**Computed density of states near the Fermi level and mean nearest-neighbour distance for crystals of space group Imma**

For 16 crystals of space group Imma, the table reports the density of states near the Fermi level and mean nearest-neighbour distance as calculated with r2SCAN in VASP. The formula of each crystal fixes its mean atomic mass, so this column is not a calculated result.

```
crystal  mean atomic mass (u)  DOS within 0.2 eV of the Fermi level (states/eV per atom)  mean nearest-neighbour distance (Å)
AlNiCu                  49.74                                                       0.49                                 2.46
BaYO3                   54.85                                                       1.36                                 2.32
TiCoCu                  56.78                                                       0.89                                 2.48
TiRu                    74.47                                                       0.72                                 2.61
SiSn2                   88.50                                                       0.06                                 2.63
LaGa2                   92.79                                                       0.57                                 2.82
In2TeN                  92.81                                                       0.43                                 2.41
AlCuPt                  95.20                                                       0.37                                 2.49
In2PTe                  97.05                                                       0.22                                 2.76
ZrVW                   108.67                                                       1.20                                 2.79
LaAg2                  118.22                                                       0.78                                 2.95
ZrNbW                  122.66                                                       1.05                                 2.88
LaIn2                  122.85                                                       0.71                                 3.10
ZrWMo                  123.67                                                       0.46                                 2.84
RuW                    142.45                                                       0.98                                 2.62
ZrTaW                  152.00                                                       1.16                                 2.86
```

LaIn2 shows the largest mean nearest-neighbour distance in the table, at 3.10 Å, while BaYO3 shows the smallest mean nearest-neighbour distance, at 2.32 Å. A larger mean nearest-neighbour distance generally goes along with a higher mean atomic mass in this table, although the trend is not strict.

Against the trend, the mean atomic mass of LaGa2 is lower than that of RuW, 92.79 u against 142.45 u, although its mean nearest-neighbour distance is larger, 2.82 Å against 2.62 Å. A further exception involves TiRu and In2TeN: TiRu has the larger mean nearest-neighbour distance (2.61 Å against 2.41 Å), yet its mean atomic mass of 74.47 u is lower than the 92.81 u of In2TeN.